# Comparison of crystals of three elements by elastic constant C44 and elastic constant C13

Runs with rVV10 in the unnamed code give the elastic constant C44 and elastic constant C13 of 10 crystals of three elements shown below.

```
crystal   structure  C44 (GPa)  C13 (GPa)
Zr2Te3Se       P3m1          5       15.1
GeSn3I8        R-3m          6       11.3
TiCoCl6          R3          7        7.2
Hf2Te3Se       P3m1          7       12.6
Na2ReCl6        R-3          8       14.5
Li2ReCl6        R-3         12       17.1
Hf3Te5Se         R3         13       12.3
MoAsBr        P-6m2         13       29.0
As2Te2Se       R-3m         20       23.1
Al2PN         P-3m1         29       43.9
```

A higher elastic constant C13 mostly goes with a higher elastic constant C44. Exceptions exist, among them Zr2Te3Se and Hf3Te5Se. The elastic constant C13 of Zr2Te3Se is higher (15.1 GPa versus 12.3 GPa), while its elastic constant C44 is lower (5 GPa versus 13 GPa). At the top in elastic constant C44 stands Al2PN with 29 GPa, at the bottom Zr2Te3Se with 5 GPa.